Using VASP at the r2SCAN+rVV10 level, we calculated the net spin moment per atom and density of 10 crystals that contain manganese. The table summarizes the results.

```
crystal	structure	net moment per atom (μB)	density (g/cm³)
MnFePt2	I-4m2	0.1	14.60
MnPd3	Cu3Au type	1.2	10.56
MnAg	CsCl type	2.1	8.24
MnGa	P4/mmm	1.4	7.74
Mn3WO6	R-3	1.5	6.33
MnTeS	P-6m2	1.0	5.34
MnI2	CdI2 type	1.7	5.06
Mn3ZnTe4	P-43m	1.9	4.98
Mn2P2Se3S3	R3	0.0	3.84
MnCl3	R-3	1.0	2.96
```

Knowing the net spin moment per atom of a crystal in this table says little about its density.